**Table of volume per atom, lattice parameter c and formation energy for crystals of space group P31m that contain arsenic**

This table gives calculated volume per atom, lattice parameter c and formation energy for 12 crystals of space group P31m that contain arsenic. The method is PET-MAD-S 1.6, and the program is UPET 0.3.1. The column of mean atomic masses is derived from the formulas rather than computed.

```
crystal      volume per atom (Å³)  mean atomic mass (u)  c (Å)  formation energy (eV/atom)
Ga6AsN5                     12.87                 46.94  5.396                       -0.47
Al6As5P                     22.54                 47.29  6.556                       -0.63
Al6SbAs3P2                  23.10                 47.53  6.609                       -0.57
Ga5InAs6                    23.73                 76.08  6.686                       -0.41
Al3Ga2InAs6                 23.74                 65.40  6.677                       -0.50
Al2Ga3InAs6                 23.75                 68.96  6.686                       -0.47
ScAl2Ga3As6                 23.90                 63.14  6.649                       -0.56
Al6Sb2As3P                  24.57                 55.10  6.755                       -0.48
Zn6As3BrCl2                 24.83                 63.99  6.890                       -0.54
Sc2AlGa3As6                 24.89                 64.63  6.747                       -0.62
Ga6Sb3AsP2                  24.90                 76.71  6.827                       -0.29
In6SbAs2P3                  28.02                 87.79  7.072                       -0.32
```

As a rule, though not without exceptions, a larger volume per atom goes with a larger lattice parameter c in this table. The tendency does not hold for ScAl2Ga3As6 and Ga5InAs6. The volume per atom of ScAl2Ga3As6 is larger (23.90 Å³ against 23.73 Å³), but its lattice parameter c is smaller (6.649 Å against 6.686 Å). Of all entries, In6SbAs2P3 shows the largest lattice parameter c and Ga6AsN5 the smallest lattice parameter c.